**Crystals that contain oxygen: calculated band gaps**

We calculated band gaps for 12 crystals that contain oxygen. The method was LDA, and the program was GPAW. All structures come from an earlier relaxation with PBEsol. The mean atomic mass is not a result of the calculations. It follows from the formula.

```
crystal,mean atomic mass (u),band gap (eV)
Y2Ti2O7 (C2/m),35.05,3.86
Zr2HfTiO8 (Cmm2),44.73,2.43
Sr2HfTiO6 (Pmm2),49.76,2.36
ScGaIn2O6 (R3),44.03,2.35
Nb4AsP3O16 (P1),33.14,1.99
MgAl4PbO8 (F-43m),33.39,1.97
Ta3SbO10 (P4mm),58.90,1.36
TaPb2BiO6 (Pmm2),90.03,1.31
TaSbO5 (Amm2),54.67,1.18
Nb2SnO6 (P-3m1),44.50,1.06
TiGeO3 (R-3),33.70,1.05
BaMoP2O8 (C2/m),35.27,0.00
```

The band gap ranges from 0.00 eV for BaMoP2O8 to 3.86 eV for Y2Ti2O7. No clear pattern links the band gap to the mean atomic mass in this set. Averaged over the 4 crystals that contain titanium, the band gap is 2.42 eV. The remaining crystals give 1.40 eV.